For 10 crystals of space group P1, we calculated the lattice parameter a, density and band gap with HSE06, using VASP, and gathered the results in the table.

| crystal | a (Å) | density (g/cm³) | band gap (eV) |
|---|---|---|---|
| Be2SiSnSbAs3 | 5.58 | 4.88 | 0.923 |
| Al5Ga3P4N4 | 6.03 | 3.62 | 1.097 |
| Hf3TiSe8 | 6.29 | 7.66 | 1.106 |
| Cd4Si3GeAs4P4 | 6.78 | 4.68 | 1.771 |
| GaIn3S6 | 6.85 | 3.86 | 2.340 |
| Al3GaTe2Se2S2 | 7.21 | 3.81 | 2.778 |
| Zn4PC4N7 | 5.38 | 3.12 | 3.746 |
| SnO2 | 5.81 | 3.00 | 4.075 |
| GeO2 | 5.18 | 2.92 | 5.693 |
| SiO2 | 4.93 | 1.94 | 7.570 |

Here density and band gap pull in opposite directions. Where the density is higher, the band gap is usually smaller. Compare Cd4Si3GeAs4P4 with Al5Ga3P4N4. Cd4Si3GeAs4P4 has a higher density, 4.68 g/cm³ against 3.62 g/cm³, and still its band gap, at 1.771 eV, is larger than that of Al5Ga3P4N4, at 1.097 eV. Of all the crystals here, Hf3TiSe8 has the highest density (7.66 g/cm³) and SiO2 the lowest (1.94 g/cm³). The 3 crystals that contain oxygen have a mean density of 2.62 g/cm³, compared with 4.52 g/cm³ for the rest. In SiO2 1.94 g/cm³, GeO2 2.92 g/cm³, SnO2 3.00 g/cm³, one element moves down its group while the rest stay the same, and each step raises the density. Calculations like these cannot tell us whether all of these crystals can actually be made, and some of them exist only on paper.